### Crystals that contain phosphorus, calculated elastic constant C12, elastic constant C11, elastic constant C33 and mean nearest-neighbour distance

Calculated elastic constant C12, elastic constant C11, elastic constant C33 and mean nearest-neighbour distance of 14 crystals that contain phosphorus (PET-OMat-S, UPET).

```
crystal,structure,C12 (GPa),C11 (GPa),C33 (GPa),mean nearest-neighbour distance (Å)
Cs4PBr,R-3m,6,13,11,3.56
K4MgAsP,R3m,9,26,34,2.97
K4CdAsP,R3m,9,27,35,2.98
CsTi2PC,P4mm,64,106,64,2.42
In4SbAsP2,P-4m2,20,85,69,2.65
In4Sb2AsP,R3m,29,72,82,2.71
Cu2PbAsP,P4mm,33,70,91,2.53
Ca2SnPCl3,P4/mmm,13,82,91,2.82
SrZrPd2P2,R3m,62,138,96,2.61
Li2MnCoP2,P-4m2,28,148,105,2.36
Ga4InSb3P2,R3m,32,95,107,2.53
Ga3In3Sb2P4,P3m1,32,89,109,2.54
Cr3PO7,R3m,122,168,252,1.75
NbP,WC type,117,266,434,2.55
```

Where the elastic constant C12 is higher, the mean nearest-neighbour distance is mostly smaller. Compared with Li2MnCoP2, SrZrPd2P2 has the higher elastic constant C12 (62 GPa against 28 GPa), yet its mean nearest-neighbour distance of 2.61 Å is larger than the 2.36 Å of Li2MnCoP2. Cs4PBr has the largest mean nearest-neighbour distance (3.56 Å), Cr3PO7 the smallest mean nearest-neighbour distance (1.75 Å). The calculations leave open whether every crystal here can be made. Some exist only on paper.